## Formation energy and degree of spin polarisation near the Fermi level calculated for crystals of four elements

Using GPAW 26.7.0, we computed the formation energy and degree of spin polarisation near the Fermi level of 12 crystals of four elements at the PBE+D3(BJ) level. The results are listed in the table.

| crystal | structure | formation energy (eV/atom) | degree of spin polarisation (%) |
|---|---|---|---|
| VBrClO | Imm2 | -1.5547 | 99.97 |
| Ti2VSe4S2 | C2/m | -1.0603 | 45.91 |
| TiVSe2S2 | P2/m | -1.0459 | 27.70 |
| ZrVTe2S2 | P3m1 | -0.8567 | 30.68 |
| HfVTe2Se2 | Pm | -0.7548 | 60.10 |
| VSnSe2S2 | C2/m | -0.5387 | 49.21 |
| VFeTe2S2 | Cm | -0.4687 | 3.09 |
| VAsSe2S2 | P3m1 | -0.3318 | 24.92 |
| TaReTeSe3 | P3m1 | -0.3263 | 3.72 |
| VPSe2S2 | P3m1 | -0.3159 | 13.06 |
| VSnTe2S2 | P-6m2 | -0.2953 | 18.09 |
| VSbAs2Cl2 | P3m1 | -0.2230 | 27.36 |

- In general, the degree of spin polarisation near the Fermi level decreases as the formation energy increases, so that a higher formation energy mostly goes with a lower degree of spin polarisation near the Fermi level.
- This trend is not without exceptions. VSbAs2Cl2 has a higher formation energy than VFeTe2S2 (-0.2230 eV/atom against -0.4687 eV/atom), yet its degree of spin polarisation near the Fermi level is higher (27.36 % against 3.09 %).
- The same kind of exception also holds for VSnSe2S2 and TiVSe2S2, where the formation energy of VSnSe2S2 (-0.5387 eV/atom) is higher than that of TiVSe2S2 (-1.0459 eV/atom), although the degree of spin polarisation near the Fermi level of VSnSe2S2 (49.21 %) is higher than the 27.70 % of TiVSe2S2.
- The degree of spin polarisation near the Fermi level ranges from 3.09 % for VFeTe2S2 to 99.97 % for VBrClO.